### Calculated bulk modulus, Poisson's ratio, Young's modulus and band gap of crystals of two elements

The table below lists the bulk modulus, Poisson's ratio, Young's modulus and band gap of 7 crystals of two elements, all calculated with rev-vdW-DF2 in VASP 6.6.1.

```
crystal   structure  bulk modulus (GPa)  Poisson's ratio  Young's modulus (GPa)  band gap (eV)
Zn3Mo    Cu3Au type                 143           0.2697                  197.9          0.000
As3P           R-3m                  50           0.2225                   82.9          0.000
PbS       NiAs type                  55           0.2958                   66.8          0.000
GaP           P-6m2                  41           0.2685                   57.6          0.417
AlSe            R3m                  30           0.2471                   45.5          1.142
HgS          P3_221                  23           0.2490                   34.3          1.151
InI            Cmcm                  16           0.2646                   22.9          1.242
```

As a loose trend, the bulk modulus is lower in those crystals whose band gap is larger.